Calculated values: maximum shift of a host atom and defect formation energy of point defects in crystals that contain aluminium

Below, 16 point defects in crystals that contain aluminium with their maximum shift of a host atom and defect formation energy, each value calculated at the PET-OMat-S level in UPET.

```json
[
  {"crystal": "ScAl2N3", "crystal structure": "P-3m1", "defect": "Al-on-Sc antisite, cell of 36 atoms", "max. shift of a host atom (Å)": 0.16, "defect formation energy (eV)": 0.5},
  {"crystal": "Al2Ga3Sb5", "crystal structure": "Cm", "defect": "Sb vacancy (site 3 of 5), cell of 29 atoms", "max. shift of a host atom (Å)": 0.69, "defect formation energy (eV)": 2.7},
  {"crystal": "Al5AsP2N2", "crystal structure": "R3m", "defect": "Cu interstitial, cell of 31 atoms", "max. shift of a host atom (Å)": 1.27, "defect formation energy (eV)": 0.8},
  {"crystal": "AlIn2AsP2", "crystal structure": "P3m1", "defect": "P-on-In antisite (next to 3 As and 1 P), cell of 24 atoms", "max. shift of a host atom (Å)": 0.12, "defect formation energy (eV)": 1.7},
  {"crystal": "Al3As2P", "crystal structure": "P3m1", "defect": "P vacancy, +1.2% biaxial strain in the (0001) plane, cell of 23 atoms", "max. shift of a host atom (Å)": 0.41, "defect formation energy (eV)": 3.9},
  {"crystal": "Al2CoRh", "crystal structure": "P4/mmm", "defect": "Al-on-Rh antisite, cell of 32 atoms", "max. shift of a host atom (Å)": 0.07, "defect formation energy (eV)": 2.4},
  {"crystal": "TiNbAl6", "crystal structure": "C2/m", "defect": "Al vacancy (next to 8 Al, 1 Nb and 3 Ti), cell of 23 atoms", "max. shift of a host atom (Å)": 0.09, "defect formation energy (eV)": 2.3},
  {"crystal": "AlInS3", "crystal structure": "P6_3/mmc", "defect": "In interstitial, cell of 31 atoms", "max. shift of a host atom (Å)": 1.26, "defect formation energy (eV)": 1.7},
  {"crystal": "Al3CuIrMo3", "crystal structure": "P3m1", "defect": "Ir interstitial, cell of 33 atoms", "max. shift of a host atom (Å)": 2.83, "defect formation energy (eV)": -2.2},
  {"crystal": "Al2Ru", "crystal structure": "Fddd", "defect": "Ru vacancy, cell of 23 atoms", "max. shift of a host atom (Å)": 0.08, "defect formation energy (eV)": 1.0},
  {"crystal": "AlGaInSb3", "crystal structure": "Cm", "defect": "Sb interstitial, cell of 37 atoms", "max. shift of a host atom (Å)": 1.47, "defect formation energy (eV)": 2.5},
  {"crystal": "AlFeCo2", "crystal structure": "Heusler", "defect": "Fe-on-Al antisite, cell of 32 atoms", "max. shift of a host atom (Å)": 0.03, "defect formation energy (eV)": 1.3},
  {"crystal": "Al3Sb2As", "crystal structure": "Imm2", "defect": "Sb vacancy, −1% biaxial strain in the (001) plane, cell of 29 atoms", "max. shift of a host atom (Å)": 0.66, "defect formation energy (eV)": 3.0},
  {"crystal": "AlCuRu", "crystal structure": "Fmmm", "defect": "Cu vacancy, cell of 23 atoms", "max. shift of a host atom (Å)": 0.13, "defect formation energy (eV)": 0.7},
  {"crystal": "GaAlN2", "crystal structure": "P-4m2", "defect": "N vacancy (next to 2 Al and 2 Ga), cell of 31 atoms", "max. shift of a host atom (Å)": 0.07, "defect formation energy (eV)": 3.5},
  {"crystal": "Al5NiW2", "crystal structure": "P4/mmm", "defect": "W vacancy (next to 12 Al), cell of 31 atoms", "max. shift of a host atom (Å)": 0.53, "defect formation energy (eV)": 0.3}
]
```

In this set, maximum shift of a host atom does not follow defect formation energy in any clear way.